The table lists 7 films that contain hafnium with their work function, mean nearest-neighbour distance, surface energy and density of states near the Fermi level. All values were calculated with r2SCAN in the unnamed code.

```
crystal           crystal structure    film  work function (eV)  mean nearest-neighbour distance (Å)  surface energy (J/m²)  DOS within 0.2 eV of the Fermi level (states/eV per atom)
Hf2Ta3(001)                    C2/m   5.8 Å               3.411                                 2.73                  2.360                                                       1.19
HfTiNbN3(11-20)                P3m1   7.7 Å               3.221                                 2.05                  2.630                                                       0.45
Hf2Ti2C3N(11-20)               R-3m   6.3 Å               3.185                                 2.05                  3.308                                                       0.40
HfCu2P2(10-11)                P-3m1   8.6 Å               5.337                                 2.33                  1.776                                                       0.40
Hf2NbVN4(010)                    Cm   7.8 Å               3.546                                 2.06                  2.701                                                       0.40
Hf2TiN3(100)                 P2_1/m  10.8 Å               3.925                                 2.11                  2.616                                                       0.39
HfN(10-10)                NiAs type  13.5 Å               3.939                                 2.23                  2.215                                                       0.32
```

The surface energy and the mean nearest-neighbour distance tend to move in opposite directions. A higher surface energy usually comes with a smaller mean nearest-neighbour distance. An exception to the trend: Hf2Ta3(001) has a higher surface energy than HfCu2P2(10-11) (2.360 J/m² against 1.776 J/m²), but a larger mean nearest-neighbour distance (2.73 Å against 2.33 Å).